Calculated volume per atom and density of crystals of space group I4/mmm

The table lists volume per atom and density for 11 crystals of space group I4/mmm. All values were obtained from PBE calculations in VASP 6.6.1.

```
crystal	volume per atom (Å³)	density (g/cm³)
TaAl2Ag	16.772	8.5
NbAl3	16.035	4.5
Zr2CrN3	11.382	6.7
YNi2B2C	10.894	6.1
LaNi2P2	15.514	6.8
CuBi2O4	14.143	9.1
Hf2Cu	18.809	12.4
ZrTa2	19.900	12.6
K2SeBr6	33.943	3.5
Zr3RuN4	11.676	7.7
Ti2Pd	16.159	6.9
```

With 12.6 g/cm³, the density of ZrTa2 is the highest in the set. At the other end, K2SeBr6 has 3.5 g/cm³. Across these crystals, volume per atom does not follow density in any evident way. Density equals the mean atomic mass divided by the volume per atom. With mass in u and volume in Å³, multiplying by 1.6605 gives g/cm³. As PBE usually overestimates volumes slightly, the densities obtained are slightly too low.